Calculated elastic constant C13, formation energy and elastic constant C33 of crystals that contain hafnium

The table below lists the elastic constant C13, formation energy and elastic constant C33 of 13 crystals that contain hafnium, all of which were calculated with r2SCAN in VASP.

| crystal | structure | C13 (GPa) | formation energy (eV/atom) | C33 (GPa) |
|---|---|---|---|---|
| Hf2Co | I4/mcm | 76.8 | −0.23 | 243 |
| HfTaGe2 | P4/mmm | 45.2 | −0.30 | 346 |
| Hf3Pd5 | P4/mmm | 125.5 | −0.82 | 275 |
| HfBeAg2S4 | I-42m | 58.5 | −0.91 | 83 |
| HfTiC2 | P4/mmm | 115.0 | −1.04 | 530 |
| ZrHfC2 | P4/mmm | 111.5 | −1.12 | 504 |
| HfSe | NiAs type | 90.1 | −1.21 | 259 |
| HfSe | WC type | 102.9 | −1.34 | 258 |
| Hf2SN2 | P-3m1 | 103.0 | −2.06 | 291 |
| KHf2BiO6 | P4/mmm | 105.0 | −2.90 | 384 |
| ZrHfSiGeO8 | I-4m2 | 151.5 | −3.17 | 475 |
| Hf2SiGeO8 | I-4m2 | 154.1 | −3.20 | 485 |
| Ba2HfTiO6 | P4mm | 88.7 | −3.60 | 238 |

The elastic constant C33 ranges from 83 GPa for HfBeAg2S4 up to 530 GPa for HfTiC2. In most cases, the crystals whose elastic constant C33 is higher are also those whose elastic constant C13 is higher. This tendency does not hold everywhere. HfTaGe2 has a higher elastic constant C33 than HfSe (WC type) (346 GPa against 258 GPa), yet its elastic constant C13 of 45.2 GPa is lower than the 102.9 GPa of HfSe (WC type). The 3 crystals that contain germanium have a mean elastic constant C33 of 435 GPa, against 306 GPa for the remaining ones.